Computed band gap and electron affinity for a set of films that contain phosphorus

This table gives band gap and electron affinity for 12 films that contain phosphorus. The values are not measured. They were calculated with r2SCAN+rVV10, using VASP. Before these calculations, the structures had been relaxed with PBEsol, which is a different method.

| crystal | crystal structure | film | band gap (eV) | electron affinity (eV) |
|---|---|---|---|---|
| Mg2PCl(11-20) | P-6m2 | 11.2 Å | 2.0 | 3.131 |
| ScPO4(110) | I4_1/amd | 9.3 Å | 4.8 | 3.422 |
| In2SbP(11-20) | P3m1 | 4.4 Å | 1.8 | 3.639 |
| GaInAsP(11-20) | – | 8 Å, As at the surface | 1.7 | 3.760 |
| GaInSbP(11-20) | P3m1 | 8.4 Å | 1.1 | 3.902 |
| In5As2P3(110) | – | 10 Å, As at the surface | 1.1 | 4.033 |
| InP(110) | zinc blende | 16.6 Å | 1.4 | 4.036 |
| AlGa4As4P(100) | I-4m2 | 8.0 Å | 1.3 | 4.096 |
| Al3Sb2P(110) | – | 13 Å, P at the surface | 0.8 | 4.302 |
| Al5As3P2(100) | I-4m2 | 7.9 Å | 1.4 | 4.326 |
| AlGaInP3(010) | Imm2 | 5.9 Å | 0.6 | 4.954 |
| Al3Ga2AsP4(11-20) | R3m | 5.8 Å | 0.6 | 5.109 |

As a rule of thumb for this table, the larger the electron affinity, the smaller the band gap. Not every pair of crystals follows it. Al5As3P2(100) and GaInSbP(11-20) do not follow this tendency. Al5As3P2(100) has the larger electron affinity (4.326 eV against 3.902 eV), but its band gap is larger (1.4 eV against 1.1 eV).